### A comparison of maximum atomic spin moment and band gap among sheets that contain cadmium

This screening covered 8 sheets that contain cadmium. Their maximum atomic spin moment and band gap were computed with PBEsol in VASP and are collected in the table.

```
crystal    max. spin moment of an atom (μB)  band gap (eV)
MnCdCl4                                 4.4           1.87
MnCdBrCl3                               4.4           1.84
MnCdBr3Cl                               4.4           1.66
MnCdBr4                                 4.4           1.57
CdNi2Cl6                                1.4           1.13
CdNi2Br6                                1.3           0.81
CdFeBr4                                 3.5           0.00
Cd2FeO6                                 2.2           0.00
```

- If we split the table into crystals that contain manganese and those that do not, the 4 in the first group have a mean band gap of 1.74 eV and the rest a mean of 0.48 eV.
- Crystals with a larger maximum atomic spin moment tend to have a larger band gap as well, though not without exceptions.
- The rule does not hold for every pair. Although CdFeBr4 has the larger maximum atomic spin moment (3.5 μB, compared with 1.4 μB for CdNi2Cl6), its band gap of 0.00 eV is smaller than the 1.13 eV of CdNi2Cl6.